For 12 crystals that contain oxygen, the band gaps given here were calculated with PBE, using FLEUR MaX-R8.1. Relaxation of the crystal structures had been carried out beforehand with PBEsol. While the other quantities are calculated, the mean atomic mass is fixed by the chemical formula.

| crystal | structure | mean atomic mass (u) | band gap (eV) |
|---|---|---|---|
| NaLiCo2O4 | Pmm2 | 26.47 | 0.0 |
| Li2ScInO4 | I-4m2 | 29.71 | 3.1 |
| Ca6SnO8 | Fm-3m | 32.48 | 3.4 |
| Sc2SeO2 | I4/mmm | 40.18 | 1.2 |
| LuYAl2O6 | Fm-3m | 41.38 | 3.0 |
| BaVO3 | cubic perovskite | 47.25 | 0.0 |
| Sr2SnO4 | I4/mmm | 51.14 | 2.9 |
| SrO | rock salt | 51.81 | 3.3 |
| AlFeBi2O6 | C2/m | 59.68 | 0.0 |
| ZrHf3O8 | P-4m2 | 62.89 | 4.4 |
| SrZrHfPbO6 | F-43m | 66.05 | 3.1 |
| InBiO3 | R-3 | 74.36 | 1.7 |

No consistent relation between the mean atomic mass and the band gap can be seen in these data.